Below are 10 crystals that contain lithium. For each, the table gives mean nearest-neighbour distance and band gap as calculated with PBE in the unnamed plane-wave code. Calculated with PBE, band gaps usually come out too small compared with measurement. Not every crystal here is known to be makeable. Some are only hypothetical.

| crystal | structure | mean nearest-neighbour distance (Å) | band gap (eV) |
|---|---|---|---|
| BaLiScTeO6 | F-43m | 2.114 | 1.48 |
| LiTa2HO6 | R3 | 1.774 | 3.39 |
| LiTaS2 | P6_3/mmc | 2.316 | 0.17 |
| LiAgS | I4/mmm | 2.384 | 1.94 |
| LiErTa | P6_3/mmc | 2.729 | 0.00 |
| Li2MgMn3O8 | R-3m | 1.928 | 0.98 |
| LiCuS | P4/nmm | 2.424 | 1.13 |
| Ca2LiAg3 | P-3m1 | 3.071 | 0.00 |
| Li2NbVO6 | R3 | 1.852 | 2.62 |
| KLiNb2O6 | R3 | 1.983 | 2.67 |

Split the table by whether the crystals contain oxygen. The 5 that do have a mean band gap of 2.23 eV. The others average 0.65 eV. A larger band gap mostly goes with a smaller mean nearest-neighbour distance in this table. An example that breaks the trend is LiAgS, whose band gap of 1.94 eV is larger than the 0.98 eV of Li2MgMn3O8, but whose mean nearest-neighbour distance of 2.384 Å is larger than the 1.928 Å of Li2MgMn3O8.